**Maximum atomic spin moment, effective hole mass and minimum direct gap for crystals of space group P4/nmm: calculated values**

We computed maximum atomic spin moment, effective hole mass and minimum direct gap with r2SCAN in VASP for 6 crystals of space group P4/nmm, and the table gives the results.

| crystal | max. spin moment of an atom (μB) | hole mass (mₑ) | minimum direct gap (eV) |
|---|---|---|---|
| NaMnBi | 4.192 | 0.3 | 0.891 |
| BaMnSbF | 4.155 | 0.5 | 1.140 |
| LaMnBiO | 4.124 | 0.3 | 0.948 |
| LaMnSbO | 4.056 | 0.4 | 1.049 |
| LaMnAsO | 3.981 | 0.5 | 1.255 |
| LaMnPO | 3.854 | 0.7 | 1.226 |

On the whole, a crystal with a larger maximum atomic spin moment usually has a smaller minimum direct gap. The tendency does not hold for BaMnSbF compared with LaMnBiO. Although the maximum atomic spin moment of BaMnSbF is larger, at 4.155 μB against 4.124 μB, its minimum direct gap of 1.140 eV is larger than the 0.948 eV of LaMnBiO.

Look at LaMnPO 3.854 μB, LaMnAsO 3.981 μB, LaMnSbO 4.056 μB, LaMnBiO 4.124 μB: a single element moves down its group, and the maximum atomic spin moment goes up every time. The largest maximum atomic spin moment in the table belongs to NaMnBi (4.192 μB), the smallest to LaMnPO (3.854 μB).